**The surface energy and mean nearest-neighbour distance of films with (111) faces**

Here we summarize SevenNet-l3i5 calculations in SevenNet of the surface energy and mean nearest-neighbour distance for 12 films with (111) faces.

<table>
<tr><th>crystal</th><th>crystal structure</th><th>film</th><th>surface energy (J/m²)</th><th>mean nearest-neighbour distance (Å)</th></tr>
<tr><td>TiCo3(111)</td><td>Cu3Au type</td><td>8.2 Å</td><td>1.8</td><td>2.497</td></tr>
<tr><td>NbCo3(111)</td><td>Cu3Au type</td><td>6.2 Å</td><td>1.8</td><td>2.557</td></tr>
<tr><td>TiPd3(111)</td><td>Cu3Au type</td><td>6.7 Å</td><td>1.2</td><td>2.712</td></tr>
<tr><td>Cu3Pd(111)</td><td>Cu3Au type</td><td>4.3 Å</td><td>1.3</td><td>2.595</td></tr>
<tr><td>Cu3Au(111)</td><td>Cu3Au type</td><td>6.5 Å</td><td>1.1</td><td>2.624</td></tr>
<tr><td>Mg2Si(111)</td><td>antifluorite</td><td>7.3 Å</td><td>0.5</td><td>2.708</td></tr>
<tr><td>NiCu3(111)</td><td>Cu3Au type</td><td>6.1 Å</td><td>1.4</td><td>2.503</td></tr>
<tr><td>Al2Pt(111)</td><td>antifluorite</td><td>10.2 Å</td><td>1.0</td><td>2.519</td></tr>
<tr><td>Co(111)</td><td>fcc</td><td>16.0 Å</td><td>1.8</td><td>2.470</td></tr>
<tr><td>Fe3Pt(111)</td><td>Cu3Au type</td><td>6.4 Å</td><td>1.6</td><td>2.508</td></tr>
<tr><td>Al3Rh(111)</td><td>Cu3Au type</td><td>11.1 Å</td><td>0.6</td><td>2.617</td></tr>
<tr><td>Ti3Ag(111)</td><td>Cu3Au type</td><td>4.7 Å</td><td>1.1</td><td>2.634</td></tr>
</table>

The mean nearest-neighbour distance and the surface energy tend to move in opposite directions, so a larger mean nearest-neighbour distance usually comes with a lower surface energy. One exception is TiPd3(111), with a mean nearest-neighbour distance of 2.712 Å and a surface energy of 1.2 J/m², compared with Al3Rh(111), with a mean nearest-neighbour distance of 2.617 Å and a surface energy of 0.6 J/m². Its mean nearest-neighbour distance is larger, but its surface energy is higher. For TiPd3(111) and Mg2Si(111), the mean nearest-neighbour distance hardly differs (2.712 Å against 2.708 Å), whereas the surface energy does (1.2 J/m² against 0.5 J/m²).